# Calculated values of mean nearest-neighbour distance and formation energy for crystals of space group Pm

We calculate the mean nearest-neighbour distance and formation energy of 9 crystals of space group Pm with PBEsol in GPAW 26.7.0, and the table below gives the results. We take the mean atomic mass from the formula, not from the calculations.

| crystal | mean atomic mass (u) | mean nearest-neighbour distance (Å) | formation energy (eV/atom) |
|---|---|---|---|
| HgSnPb2Te3Se | 149.43 | 2.8805 | −0.28 |
| ScVAlAs | 49.45 | 2.5635 | −0.42 |
| Zr2TiTaSi4 | 65.45 | 2.5290 | −0.84 |
| Si3Ge12Sn | 67.16 | 2.4391 | 0.03 |
| PtIr3Si2Ge2 | 121.65 | 2.4291 | −0.56 |
| Pt3IrSi4 | 111.22 | 2.4120 | −0.75 |
| Ni4Si3Ge | 48.96 | 2.2814 | −0.53 |
| ZnAl2SiN4 | 25.43 | 1.8168 | −1.09 |
| HfSi2N4 | 41.53 | 1.7823 | −1.13 |

- As a tendency, the table pairs a larger mean nearest-neighbour distance with a higher formation energy.
- Zr2TiTaSi4 and Ni4Si3Ge go against this tendency. The mean nearest-neighbour distance of Zr2TiTaSi4 is larger (2.5290 Å against 2.2814 Å), yet its formation energy is lower (−0.84 eV/atom against −0.53 eV/atom).
- The tendency fails for ScVAlAs and Si3Ge12Sn too. Here ScVAlAs reaches the larger mean nearest-neighbour distance (2.5635 Å against 2.4391 Å), and yet the formation energy of ScVAlAs is lower than that of Si3Ge12Sn, at −0.42 eV/atom compared with 0.03 eV/atom.
- The mean nearest-neighbour distance is largest for HgSnPb2Te3Se, at 2.8805 Å, and smallest for HfSi2N4, at 1.7823 Å.